**Electron–phonon coupling constant, product of resistivity and mean free path and longitudinal speed of sound for a set of crystals with the antifluorite structure**

In the following table, 8 crystals with the antifluorite structure are compared by their electron–phonon coupling constant, product of resistivity and mean free path and longitudinal speed of sound, each value calculated with PBEsol in the unnamed code.

```
crystal  electron–phonon coupling λ  resistivity × mean free path (×10⁻¹⁶ Ω m²)  longitudinal speed of sound (km/s)
In2Au                           0.4                                       11.11                                3.14
Ir2Sb                           0.2                                       10.55                                4.48
Ga2Au                           0.5                                       10.23                                3.36
Al2Au                           0.3                                       10.15                                4.71
In2Pd                           0.3                                        9.12                                3.83
In2Rh                           0.3                                        8.91                                4.11
Co2P                            0.2                                        8.13                                7.36
Ga2Pt                           0.7                                        8.08                                3.86
```

The longitudinal speed of sound spans from 3.14 km/s for In2Au up to 7.36 km/s for Co2P. On the whole, a higher longitudinal speed of sound goes with a smaller electron–phonon coupling constant in this table. Ga2Pt and In2Au run against this tendency: the longitudinal speed of sound of Ga2Pt is higher (3.86 km/s against 3.14 km/s), yet its electron–phonon coupling constant is larger (0.7 against 0.4). Replacing one element by the next one down its group, as in Al2Au 4.71 km/s, Ga2Au 3.36 km/s, In2Au 3.14 km/s, lowers the longitudinal speed of sound at each step. Close in longitudinal speed of sound (3.83 km/s and 3.86 km/s), the crystals In2Pd and Ga2Pt are far apart in electron–phonon coupling constant, at 0.3 and 0.7.